Density, maximum atomic spin moment and mean nearest-neighbour distance of crystals of two elements

Listed below are 10 crystals of two elements with their density, maximum atomic spin moment and mean nearest-neighbour distance, as computed with SCAN in VASP.

```
crystal             density (g/cm³)  max. spin moment of an atom (μB)  mean nearest-neighbour distance (Å)
MnTe (zinc blende)            4.762                              4.48                                 2.74
CoCu2 (fluorite)              7.452                              1.95                                 2.38
Fe3Ge (Cu3Au type)            8.249                              2.63                                 2.58
CoMo (CsCl type)              9.582                              1.82                                 2.59
MnRh (CsCl type)              9.615                              3.70                                 2.61
FePd3 (Cu3Au type)           10.977                              3.50                                 2.72
TmN (rock salt)              11.024                              1.79                                 2.40
Co2Ir (I4/mmm)               14.698                              1.89                                 2.49
CoPt (CsCl type)             15.604                              2.19                                 2.60
MnIr (P4/mmm)                15.891                              2.98                                 2.61
```

- The table shows a tendency for the mean nearest-neighbour distance to rise with the maximum atomic spin moment.
- Contrary to this tendency, the mean nearest-neighbour distance of CoCu2 (2.38 Å) is smaller than that of CoMo (2.59 Å), even though the maximum atomic spin moment of CoCu2 (1.95 μB) is larger than that of CoMo (1.82 μB).
- The maximum atomic spin moment ranges from 1.79 μB for TmN to 4.48 μB for MnTe.